## Calculated values: formation energy and volume per atom of crystals that contain zirconium

Below are 16 crystals that contain zirconium with their formation energy and volume per atom. The values come from calculations with PBE+U, run in VASP. The mean atomic mass is fixed by the formula. It is not an output of the calculations.

```json
[
  {"crystal": "GdZrF7 (P2_1)", "formation energy (eV/atom)": -4.266, "volume per atom (Å³)": 16.59, "mean atomic mass (u)": 42.38},
  {"crystal": "NaZr2MnF11 (C2/m)", "formation energy (eV/atom)": -3.786, "volume per atom (Å³)": 15.29, "mean atomic mass (u)": 31.29},
  {"crystal": "LiZr2FeF11 (C2/m)", "formation energy (eV/atom)": -3.707, "volume per atom (Å³)": 14.22, "mean atomic mass (u)": 30.28},
  {"crystal": "BaEuZr2O6 (P4/mmm)", "formation energy (eV/atom)": -3.693, "volume per atom (Å³)": 14.82, "mean atomic mass (u)": 56.77},
  {"crystal": "LiZr2NiF11 (C2/m)", "formation energy (eV/atom)": -3.655, "volume per atom (Å³)": 13.80, "mean atomic mass (u)": 30.47},
  {"crystal": "RbZrMnF7 (Cmcm)", "formation energy (eV/atom)": -3.622, "volume per atom (Å³)": 15.85, "mean atomic mass (u)": 36.46},
  {"crystal": "KZrMnF7 (Cmcm)", "formation energy (eV/atom)": -3.619, "volume per atom (Å³)": 15.48, "mean atomic mass (u)": 31.82},
  {"crystal": "NaZrMnF7 (Cmcm)", "formation energy (eV/atom)": -3.540, "volume per atom (Å³)": 14.99, "mean atomic mass (u)": 30.21},
  {"crystal": "Zr2MnCuF11 (C2/m)", "formation energy (eV/atom)": -3.497, "volume per atom (Å³)": 15.00, "mean atomic mass (u)": 33.99},
  {"crystal": "CsZrNiF7 (Cmcm)", "formation energy (eV/atom)": -3.388, "volume per atom (Å³)": 15.73, "mean atomic mass (u)": 41.58},
  {"crystal": "ZrTa2CoO8 (P2)", "formation energy (eV/atom)": -3.160, "volume per atom (Å³)": 11.98, "mean atomic mass (u)": 53.34},
  {"crystal": "Ba5ZrV4O15 (P1)", "formation energy (eV/atom)": -3.060, "volume per atom (Å³)": 13.38, "mean atomic mass (u)": 48.87},
  {"crystal": "LiZrVO4 (Imma)", "formation energy (eV/atom)": -3.044, "volume per atom (Å³)": 12.12, "mean atomic mass (u)": 30.44},
  {"crystal": "ZrNb2NiO8 (P2)", "formation energy (eV/atom)": -2.958, "volume per atom (Å³)": 11.98, "mean atomic mass (u)": 38.64},
  {"crystal": "Zr2Fe4O9 (P3c1)", "formation energy (eV/atom)": -2.477, "volume per atom (Å³)": 11.64, "mean atomic mass (u)": 36.65},
  {"crystal": "ZrMnPb2O6 (P4mm)", "formation energy (eV/atom)": -2.256, "volume per atom (Å³)": 13.56, "mean atomic mass (u)": 65.66}
]
```

Most pairs of crystals follow one pattern. The one with the larger volume per atom has the lower formation energy. Not every pair fits. For CsZrNiF7 the volume per atom is 15.73 Å³, for LiZr2FeF11 it is 14.22 Å³, so CsZrNiF7 has the larger volume per atom. Its formation energy, -3.388 eV/atom, is still higher than that of LiZr2FeF11, -3.707 eV/atom. Zr2MnCuF11 against LiZr2NiF11 is a further exception. For Zr2MnCuF11 the volume per atom is 15.00 Å³, for LiZr2NiF11 it is 13.80 Å³, so Zr2MnCuF11 has the larger volume per atom. The formation energy of Zr2MnCuF11 is -3.497 eV/atom, which is higher than -3.655 eV/atom. Of these crystals, GdZrF7 has the largest volume per atom, at 16.59 Å³. Zr2Fe4O9 has the smallest volume per atom, at 11.64 Å³.